The following table holds calculated minimum direct gaps for 9 crystals of three elements. The calculations used PW91 and were run in SIESTA 5.4.2. Before these calculations, the structures were relaxed with LDA. The mean atomic mass requires no calculation of the crystal. It follows from the formula alone.

```
crystal   structure  minimum direct gap (eV)  mean atomic mass (u)
Ga7InAs8       P3m1                    0.310                    75
Ga7InP8        P3m1                    0.999                    53
Ga7InN8        P3m1                    1.067                    45
Y3Al5N8        Cmm2                    1.249                    32
KAuCl4       I4/mcm                    1.273                    63
Ga3AsP2       I-4m2                    1.514                    58
ZrSi3O8        Cmmm                    2.849                    25
In2Si2O7       C2/m                    3.055                    36
Al3BN4        P-43m                    3.408                    18
```

With 3.408 eV, Al3BN4 has the largest minimum direct gap of all, while the minimum direct gap of Ga7InAs8, 0.310 eV, is the smallest in the table. Crystals with a larger minimum direct gap tend to have a lower mean atomic mass, though not without exception. KAuCl4 and Ga7InP8 depart from this pattern. The minimum direct gap is larger for KAuCl4 (1.273 eV) than for Ga7InP8 (0.999 eV), yet the mean atomic mass of KAuCl4, at 63 u, is higher than the 53 u found for Ga7InP8.